Indium-doped crystals that contain copper: change in volume per atom, substitution energy and distance to the site's neighbours

Below are r2SCAN values of change in volume per atom, substitution energy and distance to the site's neighbours for 8 indium-doped crystals that contain copper, obtained with VASP.

```
crystal,crystal structure,defect,change in volume (%),substitution energy (eV),mean distance to neighbours (Å)
Cu2AgSn,P-6m2,"In-doped, cell of 32 atoms",0.17,-0.112,2.70
Cu2HgSiS4,Pmn2_1,"In-doped, cell of 32 atoms",0.94,-0.034,2.65
MgCu4Sn,F-43m,"In-doped, cell of 24 atoms",1.21,0.854,2.97
Al7CuRu8,I4/mmm,"In-doped, cell of 32 atoms",1.70,2.107,2.66
CuSbS2,Pnma,"In-doped, cell of 32 atoms",1.88,1.337,2.48
Al6CuPt,P4/mmm,"In-doped, cell of 32 atoms",1.93,0.760,2.92
CuBC4N4,P-43m,"In-doped, cell of 40 atoms",2.64,4.609,2.07
Al3Cu2,P-3m1,"In-doped, cell of 30 atoms",4.29,2.752,2.82
```

Where the change in volume per atom is larger, the substitution energy is usually higher too. An exception is In-doped Al6CuPt: its change in volume per atom is larger than that of In-doped Al7CuRu8 (1.93 % against 1.70 %), yet its substitution energy is lower (0.760 eV against 2.107 eV). Extremes of substitution energy: In-doped CuBC4N4 at 4.609 eV and In-doped Cu2AgSn at −0.112 eV.

Energies are given for neutral defects, referenced to the pure elements for exchanged atoms.